## Numerical experiment: volume per atom, minimum direct gap and density of crystals that contain chlorine

In this experiment 9 crystals that contain chlorine were calculated with r2SCAN+D3(BJ) in GPAW 26.7.0, and their volume per atom, minimum direct gap and density are set out below. Unlike the other quantities, the mean atomic mass requires no calculation beyond the formula.

| crystal | structure | volume per atom (Å³) | minimum direct gap (eV) | density (g/cm³) | mean atomic mass (u) |
|---|---|---|---|---|---|
| CuBiSCl2 | Cmcm | 21.368 | 0.783 | 5.8 | 75.1 |
| InCuCl4 | C2/m | 22.587 | 0.944 | 3.9 | 53.4 |
| AuCl | P4_2/ncm | 24.561 | 2.107 | 7.9 | 116.2 |
| NbCl3O | P-42_1m | 23.076 | 3.328 | 3.1 | 43.1 |
| ZnCd2Cl6 | P-3m1 | 23.290 | 4.346 | 4.0 | 55.9 |
| BaCl2 | P-62m | 28.993 | 5.060 | 4.0 | 69.4 |
| BaCl2 | CdI2 type | 35.148 | 5.526 | 3.3 | 69.4 |
| Mg3ICl5 | P31m | 24.774 | 5.593 | 2.8 | 41.9 |
| BaCl2 | fluorite | 32.527 | 6.052 | 3.5 | 69.4 |

On the whole, the density is higher where the mean atomic mass is higher. The tendency fails for BaCl2 (CdI2 type) relative to InCuCl4: the mean atomic mass is higher for BaCl2 (CdI2 type) (69.4 u, as against 53.4 u), whereas the density is lower (3.3 g/cm³, as against 3.9 g/cm³). The lower density of BaCl2 (CdI2 type) compared with InCuCl4, despite its heavier atoms, is explained by the volume per atom: 35.148 Å³ for BaCl2 (CdI2 type) against 22.587 Å³ for InCuCl4. The highest density belongs to AuCl (7.9 g/cm³) and the lowest to Mg3ICl5 (2.8 g/cm³).